Using PBE+D3(BJ) in VASP, we calculated the lattice parameter a and minimum direct gap of 13 crystals of space group R3m that contain fluorine, and the results are collected in the table below.

<table>
<tr><th>crystal</th><th>a (Å)</th><th>minimum direct gap (eV)</th></tr>
<tr><td>H6CNF</td><td>4.388</td><td>6.65</td></tr>
<tr><td>YAgI2F2</td><td>4.217</td><td>0.95</td></tr>
<tr><td>KYI2F2</td><td>4.190</td><td>0.74</td></tr>
<tr><td>LiYI2F2</td><td>4.119</td><td>1.63</td></tr>
<tr><td>LuAgPF</td><td>4.104</td><td>0.71</td></tr>
<tr><td>NaLuH2F2</td><td>3.748</td><td>4.23</td></tr>
<tr><td>LiLuH2F2</td><td>3.691</td><td>4.01</td></tr>
<tr><td>LiScH2F2</td><td>3.559</td><td>3.08</td></tr>
<tr><td>LuAgH2F2</td><td>3.536</td><td>2.73</td></tr>
<tr><td>LiBiNF</td><td>3.347</td><td>1.74</td></tr>
<tr><td>LiSbNF</td><td>3.200</td><td>2.16</td></tr>
<tr><td>LiAsNF</td><td>2.990</td><td>2.41</td></tr>
<tr><td>LiPNF</td><td>2.817</td><td>2.17</td></tr>
</table>

- For lattice parameter a, H6CNF sits at the upper end of the table with 4.388 Å and LiPNF at the lower end with 2.817 Å.
- The lattice parameter a and the minimum direct gap show no clear relation to each other here.
- The 7 crystals that contain lithium have a mean lattice parameter a of 3.389 Å, against 4.030 Å for the rest.